VASP was used to compute the maximum atomic spin moment and density of states near the Fermi level of 9 crystals of space group Fm-3m with PBE. The table collects the results. These calculations start from structures that were already relaxed with PBEsol. Unlike the other values, the mean atomic mass is fixed by the formula alone.

```
crystal    max. spin moment of an atom (μB)  mean atomic mass (u)  DOS within 0.2 eV of the Fermi level (states/eV per atom)
La2TiMnO6                               1.3                  47.7                                                        0.3
Mg2TaFeO6                               0.9                  38.1                                                        0.3
Li7Mo                                   2.8                  18.1                                                        0.5
Ag6Mo                                   3.0                 106.2                                                        0.5
K2MoCl6                                 1.7                  43.0                                                        0.6
La2VCuS6                                0.7                  58.5                                                        0.6
La2TiFeO6                               2.1                  47.8                                                        0.6
Fe3Si                                   2.5                  48.9                                                        0.8
Ba2CdNiC6                               0.0                  51.8                                                        1.2
```

Does the density of states near the Fermi level follow the maximum atomic spin moment here? Not in any clear way. The maximum atomic spin moment ranges from 0.0 μB for Ba2CdNiC6 up to 3.0 μB for Ag6Mo.